**Crystals of space group Cm that contain oxygen: densities**

Below are 14 crystals of space group Cm that contain oxygen. Their densities come from calculations with PET-OMAD-S+D3(BJ) in UPET 0.3.1. The column with the mean atomic mass needs no calculation. The formula is enough to find it.

```
crystal,density (g/cm³),mean atomic mass (u)
WMoO4,8.50,57
La2TaSbO8,7.11,59
Ga3InO6,6.19,42
MgCd4O5,6.17,55
AlGa3O6,5.48,33
MgZn7O8,5.45,38
TaNb2VO10,5.33,41
AlGaO3,4.88,29
MgZnO2,4.35,30
Al3GaO6,4.31,25
Mg2Al3InO8,4.29,27
SiGeN2O,3.83,29
Li4VInO6,3.61,24
Na2Li2VInO6,3.23,27
```

Crystals with a higher mean atomic mass mostly have a higher density as well. This is a trend, not a strict rule. Compare TaNb2VO10 with AlGa3O6. The mean atomic mass is higher for TaNb2VO10 (41 u) than for AlGa3O6 (33 u). But the density of TaNb2VO10 (5.33 g/cm³) is lower than that of AlGa3O6 (5.48 g/cm³).

The same happens with SiGeN2O and Al3GaO6. SiGeN2O has a higher mean atomic mass than Al3GaO6, 29 u compared with 25 u. Its density is lower, though: 3.83 g/cm³ compared with 4.31 g/cm³. The atoms of SiGeN2O are heavier than those of Al3GaO6. Still, SiGeN2O has the lower density. This is because each atom takes more space, 12.55 Å³ against 9.51 Å³. We split the table into two groups. The 3 crystals that contain vanadium have a mean density of 4.06 g/cm³. The others average 5.51 g/cm³.

Not all of these crystals may be possible to make. Calculations like these cannot tell. Some exist only on paper.